Minimum direct gaps across crystals that contain zinc

Below are minimum direct gaps of 10 crystals that contain zinc. None of the values is measured. They were computed in VASP 6.6.1 with r2SCAN0. Structure relaxation used a different method: PBEsol. The mean atomic mass column needs no calculation. The formula alone fixes it.

| crystal | structure | minimum direct gap (eV) | mean atomic mass (u) |
|---|---|---|---|
| ZnBeS2 | P-4m2 | 5.1 | 35 |
| Mg2ZnCdO4 | R-3m | 4.5 | 36 |
| TiZn2SnO6 | R3 | 5.7 | 39 |
| ZnO | rock salt | 5.1 | 41 |
| ZnO | zinc blende | 3.4 | 41 |
| ZnS | wurtzite | 4.6 | 49 |
| ZnCd2Hg2S5 | Imm2 | 2.4 | 85 |
| ZnTe | wurtzite | 3.4 | 96 |
| Zn3CdTe4 | P-43m | 3.0 | 102 |
| HgZnTe2 | P-4m2 | 1.8 | 130 |

At the top of the minimum direct gap range is TiZn2SnO6, with 5.7 eV. At the bottom is HgZnTe2, with 1.8 eV. The minimum direct gap and the mean atomic mass tend to move in opposite directions. Crystals with a larger minimum direct gap mostly have a lower mean atomic mass. Compare ZnO (rock salt) with Mg2ZnCdO4. The minimum direct gap of ZnO (rock salt) is larger, at 5.1 eV against 4.5 eV. The mean atomic mass of ZnO (rock salt) is higher, at 41 u against 36 u. This breaks the trend. The 3 crystals that contain tellurium have a mean minimum direct gap of 2.7 eV. The others average 4.4 eV.